The band gap and formation energy shown here for 8 crystals of space group P-3m1 that contain chlorine come from r2SCAN calculations run in the unnamed plane-wave code. No calculation is needed for the mean atomic mass, since the formula fixes it.

```
crystal      band gap (eV)  mean atomic mass (u)  formation energy (eV/atom)
Li2AuCl3               1.8                 52.87                      -1.316
Cs2CoNiCl6             1.7                 59.61                      -1.609
K3I2Cl                 4.5                 67.76                      -1.947
Cu2AuCl3               0.0                 71.74                      -0.272
Cs3Sr2PbCl9            5.0                 73.35                      -2.336
Cs3SrPb2Cl9            3.8                 81.32                      -2.052
Ag3Br2Cl               1.3                 86.48                      -0.577
In2AuCl3               1.4                 88.83                      -0.569
```

There is a general tendency here: the band gap is mostly smaller where the formation energy is higher. Li2AuCl3 and Cs2CoNiCl6 go against the trend. With -1.316 eV/atom against -1.609 eV/atom, Li2AuCl3 has the higher formation energy, yet its band gap of 1.8 eV is larger than the 1.7 eV of Cs2CoNiCl6. For the 3 crystals that contain gold, the mean band gap comes to 1.1 eV. The remaining crystals average 3.3 eV.